Comparison of surface energy and electron affinity across films with (110) faces

The following values of surface energy and electron affinity were computed for 15 films with (110) faces. All calculations were performed with r2SCAN in the unnamed plane-wave code.

| crystal | crystal structure | film | surface energy (J/m²) | electron affinity (eV) |
|---|---|---|---|---|
| AgCl(110) | rock salt | 15.4 Å | 0.40 | 4.4 |
| TaCrO4(110) | I4_1md | 7.0 Å | 1.47 | 5.1 |
| Ba2YNbO6(110) | Fm-3m | 12.0 Å | 1.39 | 2.4 |
| AlAgSe2(110) | I-42d | 8.5 Å | 0.42 | 3.8 |
| InP(110) | zinc blende | 16.9 Å | 0.72 | 4.1 |
| Cs2PtH3F3(110) | Fmm2 | 6.2 Å | 0.17 | 2.5 |
| ZnCdO2(110) | P4/mmm | 9.0 Å | 0.58 | 4.4 |
| LaH3(110) | Fm-3m | 7.8 Å | 0.75 | 1.6 |
| BeSnSb2(110) | I-42d | 14.9 Å | 0.70 | 4.6 |
| Cd2SeS(110) | P4/mmm | 8.3 Å | 0.37 | 5.2 |
| Sr2ZnAsP(110) | Cmc2_1 | 16.3 Å | 0.95 | 1.7 |
| NaH(110) | rock salt | 11.9 Å | 0.53 | 0.9 |
| GaP(110) | zinc blende | 21.1 Å | 0.92 | 4.2 |
| ZrO2(110) | P2_1/c | 10.9 Å | 1.46 | 1.9 |
| ThCl4(110) | I4_1/amd | 11.9 Å | 0.29 | 4.4 |

At one end of the range lies Cd2SeS(110), whose electron affinity of 5.2 eV is the largest in the table. At the other end lies NaH(110), with 0.9 eV. No clear relation between the electron affinity and the surface energy can be seen in this table.